Crystals of two elements compared by mean nearest-neighbour distance, density and band gap

The values in the following table, the mean nearest-neighbour distance, density and band gap of 14 crystals of two elements, were obtained from rev-vdW-DF2 calculations in VASP 6.6.1. The column with the mean atomic mass comes from the formula of each crystal, not from the calculations.

| crystal | structure | mean nearest-neighbour distance (Å) | density (g/cm³) | mean atomic mass (u) | band gap (eV) |
|---|---|---|---|---|---|
| FePt3 | Cu3Au type | 2.749 | 18.1 | 160.27 | 0.000 |
| Ga4P3 | R-3m | 2.506 | 5.0 | 53.12 | 0.000 |
| RuS2 | P6_3/mmc | 2.376 | 5.2 | 55.06 | 0.000 |
| HfC | P3m1 | 2.043 | 11.2 | 95.25 | 0.000 |
| GeSe2 | P6_3/mmc | 2.709 | 5.8 | 76.86 | 0.000 |
| HfSi2 | fluorite | 2.701 | 6.4 | 78.22 | 0.000 |
| PbO | zinc blende | 2.433 | 8.4 | 111.60 | 0.435 |
| SiGe | zinc blende | 2.425 | 3.8 | 50.36 | 0.565 |
| SeI | Aea2 | 2.500 | 5.2 | 102.94 | 0.717 |
| AsI3 | P6_3 | 2.645 | 4.9 | 113.91 | 1.600 |
| MgSe2 | Pa-3 | 2.516 | 4.5 | 60.75 | 1.609 |
| Sb2O3 | Pccn | 2.030 | 5.9 | 58.30 | 1.944 |
| PBr3 | P6_3 | 2.268 | 3.5 | 67.67 | 2.802 |
| SrBr2 | rutile | 3.034 | 3.5 | 82.48 | 4.263 |

The density and the band gap largely run against each other: a higher density usually comes with a smaller band gap. Not every pair fits, however. Compared with Ga4P3, Sb2O3 has the higher density, 5.9 g/cm³ against 5.0 g/cm³, and still its band gap of 1.944 eV is larger than the 0.000 eV of Ga4P3. PbO and RuS2 also go against the tendency. With 8.4 g/cm³ for PbO and 5.2 g/cm³ for RuS2, PbO has the higher density, and yet its band gap of 0.435 eV is larger than that of RuS2 at 0.000 eV.